**Crystals of space group C2: volume per atom and density**

The table lists volume per atom and density for 15 crystals of space group C2, calculated with LDA in the unnamed plane-wave code. Atomic masses were taken from the formulas. They are not calculation output.

| crystal | volume per atom (Å³) | mean atomic mass (u) | density (g/cm³) |
|---|---|---|---|
| Li2SN2O5 | 10.66 | 15.4 | 2.398 |
| LaScTa2O8 | 11.87 | 56.1 | 7.856 |
| LaLuNb2O8 | 12.24 | 52.3 | 7.096 |
| V2MnCdO7 | 12.26 | 34.7 | 4.695 |
| LaNb2AlO8 | 12.38 | 40.0 | 5.363 |
| Li2S3N2O3 | 12.57 | 18.6 | 2.459 |
| Cu2SeO | 14.15 | 55.5 | 6.515 |
| Cu3Au2Sn | 14.56 | 117.2 | 13.371 |
| Li2S5N2O | 14.60 | 21.8 | 2.481 |
| BaSr2Sn3O6 | 16.76 | 63.7 | 6.314 |
| Cu3AuSn4 | 18.78 | 107.8 | 9.532 |
| TeSe2 | 25.38 | 95.2 | 6.226 |
| SnPbSeS | 25.56 | 109.2 | 7.096 |
| Zn2Cd4Te4SeS | 28.21 | 100.2 | 5.896 |
| Te5Se | 29.90 | 119.5 | 6.636 |

- Volume per atom is largest for Te5Se, at 29.90 Å³, and smallest for Li2SN2O5, at 10.66 Å³.
- As a rule, the mean atomic mass is higher in crystals whose volume per atom is larger.
- Compare Li2S5N2O and LaScTa2O8: volume per atom is 14.60 Å³ and 11.87 Å³, mean atomic mass is 21.8 u and 56.1 u. So Li2S5N2O has the larger volume per atom but the lower mean atomic mass.
- Cu3Au2Sn and Li2S5N2O have nearly the same volume per atom (14.56 Å³, 14.60 Å³) but clearly different mean atomic mass (117.2 u, 21.8 u).
- The 3 crystals that contain tellurium have a mean volume per atom of 27.83 Å³. The others average 14.70 Å³.

LDA tends to underestimate volumes slightly. Densities are therefore slightly too high.